The calculations used CHGNet 0.3.0 as implemented in the chgnet package. They were carried out for 9 crystals that contain nickel. The table gives the resulting density and mean nearest-neighbour distance. The mean atomic mass depends only on the formula. It is not an output of the calculations.

```
crystal,structure,density (g/cm³),mean nearest-neighbour distance (Å),mean atomic mass (u)
Ti3NiO6,R3,4.7,1.98,30
MnNi2O3,P-3m1,6.1,2.15,37
Co2NiS4,spinel,5.0,2.19,44
NiCu,P-3m1,9.0,2.49,61
Ga2CoNi,P4/mmm,8.8,2.50,64
ZnNi,CsCl type,8.5,2.50,62
Ni3Ge,Cu3Au type,9.1,2.52,62
MnGaNi2,I4/mmm,8.3,2.53,61
Ni3Ag3Au2Sn4,P2/m,10.3,2.67,114
```

Ni3Ag3Au2Sn4 has the largest mean nearest-neighbour distance of the table, 2.67 Å. Ti3NiO6 has the smallest, 1.98 Å. The table shows a tendency. A larger mean nearest-neighbour distance usually comes with a higher mean atomic mass. MnGaNi2 and Ga2CoNi go against this tendency. MnGaNi2 has the larger mean nearest-neighbour distance, 2.53 Å against 2.50 Å. Yet its mean atomic mass is lower, 61 u against 64 u.